Worked example with point defects in crystals that contain oxygen: outward shift of the neighbours and maximum gap near the Fermi level

Here we look at 11 point defects in crystals that contain oxygen. For each one, the table gives the outward shift of the neighbours and maximum gap near the Fermi level as calculated with PBEsol using Quantum ESPRESSO.

```
crystal     crystal structure                                               defect  mean outward shift of neighbours (Å)  max. gap near the Fermi level (eV)
RbLaAu4O8                 I-4            O vacancy (site 2 of 2), cell of 27 atoms                                −0.206                                0.95
SnO2                   rutile                          O vacancy, cell of 23 atoms                                −0.061                                1.07
ZnO                 rock salt                          O vacancy, cell of 31 atoms                                −0.071                                1.33
GaInO3                    R32  O vacancy (next to 2 Ga and 2 In), cell of 39 atoms                                −0.084                                1.41
ZrTi2Pb3O9                 Cm           Pb vacancy (5-fold site), cell of 29 atoms                                 0.139                                1.98
Zr2HfTiO8                  Pm            O vacancy (site 6 of 8), cell of 23 atoms                                −0.036                                2.50
Li2TaPO6                   R3            O vacancy (next to 1 P), cell of 39 atoms                                −0.442                                2.58
Si2GeSnO8                Cmm2    Sn-on-Si antisite (site 1 of 2), cell of 24 atoms                                 0.168                                2.66
Al2GaInO6                  R3                  Ga-on-In antisite, cell of 40 atoms                                −0.102                                3.14
ZrHf3O8                 P-42m           Hf vacancy (site 2 of 2), cell of 23 atoms                                 0.064                                3.16
SiGeO4                    I-4                         Ge vacancy, cell of 29 atoms                                −0.322                                3.27
```

Looking down the column, the Ge vacancy in SiGeO4 has the largest maximum gap near the Fermi level in the table (3.27 eV), while the O vacancy in RbLaAu4O8 has the smallest (0.95 eV). Next, look at outward shift of the neighbours against maximum gap near the Fermi level. Here the values do not follow any clear pattern.